## Crystals that contain zinc: band gaps

Using VASP and the mBJ method, we computed the band gaps for 21 crystals that contain zinc, and the table gathers them in one place. These calculations start from structures that had already been relaxed, using r2SCAN rather than the method applied here. One column is different in kind: the mean atomic mass is simply worked out from the formula of each crystal. Calculations of this kind do not show whether all of these crystals can actually be made, and some of them exist only on paper.

| crystal | structure | mean atomic mass (u) | band gap (eV) |
|---|---|---|---|
| Zn2PbTe2Se | Imm2 | 112.02 | 1.554 |
| ZnCdSnPbAs4 | I-4 | 100.42 | 0.000 |
| ZnCd4Se5 | I-4m2 | 90.99 | 1.996 |
| Zn2CdHg2S5 | Imm2 | 80.47 | 1.856 |
| MgZnCd2Se4 | Amm2 | 78.80 | 2.394 |
| ZnCd2HgS4 | Pm | 77.38 | 1.950 |
| ZnSnAsP | Cc | 72.50 | 1.130 |
| Zn4TeSe2S | Amm2 | 72.39 | 1.978 |
| ZnCd5S6 | C2/m | 68.32 | 1.780 |
| ZnAl4CdSe8 | C2 | 65.53 | 3.240 |
| Ca3ZnSe4 | Pm-3m | 62.69 | 0.459 |
| CdZnS2 | Ima2 | 60.48 | 2.937 |
| SrCaZn4P4 | C2/m | 51.31 | 1.455 |
| ZnAg2SiSO3 | Pc | 48.66 | 2.315 |
| Zn2SO | Pmc2_1 | 44.70 | 2.759 |
| MgZn2CdO4 | Pm | 41.43 | 2.518 |
| CaZn3O4 | Pmm2 | 37.53 | 3.128 |
| ZnGeO3 | R-3 | 37.20 | 4.469 |
| Mg3Zn2CdO6 | Pm | 34.34 | 2.874 |
| MgTi2ZnO6 | R3 | 28.14 | 4.067 |
| Zn2PHO5 | P-1 | 26.97 | 5.893 |

The band gap and the mean atomic mass are broadly linked in an inverse way, in that crystals with a larger band gap mostly show a lower mean atomic mass. Compare ZnCd4Se5 and Ca3ZnSe4: the band gap is larger for ZnCd4Se5 (1.996 eV, against 0.459 eV), while the mean atomic mass is higher (90.99 u, against 62.69 u). The band gap ranges from 0.000 eV for ZnCdSnPbAs4 up to 5.893 eV for Zn2PHO5. Of the crystals in the table, 8 contain oxygen. Their mean band gap is 3.503 eV, against 1.748 eV for the others.